Maximum atomic spin moment, degree of spin polarisation near the Fermi level, lattice parameter a and density computed for crystals of the NiAs type

Calculations with LDA in CP2K 2026.2 give the maximum atomic spin moment, degree of spin polarisation near the Fermi level, lattice parameter a and density of the 7 crystals of the NiAs type shown in the table.

| crystal | max. spin moment of an atom (μB) | degree of spin polarisation (%) | a (Å) | density (g/cm³) |
|---|---|---|---|---|
| CrTe | 3.72 | 38.4 | 4.02 | 7.13 |
| FeSb | 1.48 | 47.8 | 3.95 | 8.86 |
| FeTe | 2.03 | 38.2 | 3.82 | 9.17 |
| FeSe | 2.19 | 40.2 | 3.73 | 7.62 |
| FeAs | 1.05 | 36.9 | 3.57 | 8.20 |
| MnAs | 2.78 | 14.3 | 3.56 | 7.40 |
| CrAs | 2.45 | 21.6 | 3.54 | 7.08 |

Reading down the lattice parameter a column, the largest value is that of CrTe, 4.02 Å, and the smallest value is that of CrAs, 3.54 Å. A higher degree of spin polarisation near the Fermi level mostly goes with a larger lattice parameter a in this table. The trend does not hold for every pair. FeSb has the higher degree of spin polarisation near the Fermi level (47.8 % against 38.4 %), yet its lattice parameter a is smaller than that of CrTe (3.95 Å against 4.02 Å). Averaged over the 3 crystals that contain arsenic, the lattice parameter a is 3.56 Å, compared with 3.88 Å for the remaining crystals.